## Comparing crystals that contain tellurium by minimum direct gap and formation energy

Here are 10 crystals that contain tellurium with their minimum direct gap and formation energy. Every value comes from an rVV10 calculation run in Quantum ESPRESSO 7.5.

| crystal | structure | minimum direct gap (eV) | formation energy (eV/atom) |
|---|---|---|---|
| MoTe2 | P6_3mc | 0.913 | -0.1359 |
| PbAs2Te2Se2 | R-3m | 0.163 | -0.1841 |
| GeBi2Sb2Te7 | P-3m1 | 0.265 | -0.1561 |
| YSiTe3 | P-31m | 0.932 | -0.7199 |
| Al4TeSeS2 | P3m1 | 1.025 | -0.7317 |
| Sc2TeSe2 | R-3m | 1.317 | -1.4504 |
| Pb4TeSeS2 | Pm | 0.433 | -0.5545 |
| GeSnBi4Te8 | C2/m | 0.398 | -0.2125 |
| Sn4TeSeS2 | Pm | 0.728 | -0.4720 |
| GeBi2Sb2Te7 | P3m1 | 0.234 | -0.1564 |

No crystal in the table exceeds the minimum direct gap of Sc2TeSe2, at 1.317 eV, and none falls below that of PbAs2Te2Se2, at 0.163 eV. The formation energy generally moves against the minimum direct gap. Crystals with a larger minimum direct gap mostly show a lower formation energy, even if not all of them do. Not every crystal fits. MoTe2 has a minimum direct gap of 0.913 eV and PbAs2Te2Se2 one of 0.163 eV, so the minimum direct gap of MoTe2 is larger. Yet the formation energy of MoTe2 is higher: -0.1359 eV/atom against -0.1841 eV/atom.

Not all of these crystals are necessarily real. Calculations of this kind do not show which ones can be made, and a few exist only on paper.